Table of mean nearest-neighbour distance and shear modulus for crystals that contain cobalt

The table lists the mean nearest-neighbour distance and shear modulus of 9 crystals that contain cobalt, calculated with MEAM in LAMMPS. The mean atomic mass is taken from the formulas. It is not an output of the calculations.

```
crystal,mean nearest-neighbour distance (Å),mean atomic mass (u),shear modulus (GPa)
MnFe2Co4Ni5 (Pmm2),2.496,58,84
Al2CoNi (P2/m),2.462,43,87
Fe3Co3Ni4 (P4mm),2.481,58,78
Fe2Co3Ni2 (I4mm),2.491,58,75
Al7Co2Ni5 (P2/m),2.461,43,87
Al4Co3Ni (Im-3m),2.479,43,63
MnFeCo2 (Cmm2),2.436,57,56
Al6CoNi2 (P-31m),2.494,38,40
CoCu (P-6m2),2.503,61,65
```

MnFe2Co4Ni5 and Al6CoNi2 nearly match in mean nearest-neighbour distance (2.496 Å, 2.494 Å) but not in shear modulus (84 GPa, 40 GPa). The table shows no clear relation between mean nearest-neighbour distance and shear modulus.